**Computed work function, density of states near the Fermi level and mean nearest-neighbour distance of selected films with (11-20) faces**

The table below gives the work function, density of states near the Fermi level and mean nearest-neighbour distance of 8 films with (11-20) faces, all calculated with vdW-DF-cx in SIESTA 5.4.2.

| crystal | crystal structure | film | work function (eV) | DOS within 0.2 eV of the Fermi level (states/eV per atom) | mean nearest-neighbour distance (Å) |
|---|---|---|---|---|---|
| GaInTe2(11-20) | R-3m | 6.4 Å | 4.305 | 0.28 | 2.848 |
| CuAg(11-20) | R-3m | 5.5 Å | 4.123 | 0.34 | 2.577 |
| CuIr(11-20) | R-3m | 5.3 Å | 4.953 | 1.20 | 2.502 |
| Ta2W3N5(11-20) | – | 7 Å, Ta at the surface | 4.099 | 0.49 | 2.140 |
| WN(11-20) | – | 7 Å, W at the surface | 4.364 | 0.61 | 2.139 |
| W3Mo2N5(11-20) | – | 7 Å, Mo at the surface | 4.172 | 0.55 | 2.137 |
| Cr2W3N5(11-20) | – | 7 Å, Cr at the surface | 4.043 | 0.41 | 2.094 |
| InCuO2(11-20) | R3m | 5.2 Å | 4.569 | 0.78 | 1.966 |

- The density of states near the Fermi level is highest for CuIr(11-20) and lowest for GaInTe2(11-20), the two values being 1.20 states/eV per atom and 0.28 states/eV per atom.
- There is a general tendency for the work function to be larger in crystals with a higher density of states near the Fermi level.
- Compared with GaInTe2(11-20), Ta2W3N5(11-20) has the higher density of states near the Fermi level (0.49 states/eV per atom against 0.28 states/eV per atom) and yet the smaller work function (4.099 eV against 4.305 eV).
- Among the entries, 3 crystals contain copper. Their mean density of states near the Fermi level is 0.77 states/eV per atom, while that of the others is 0.47 states/eV per atom.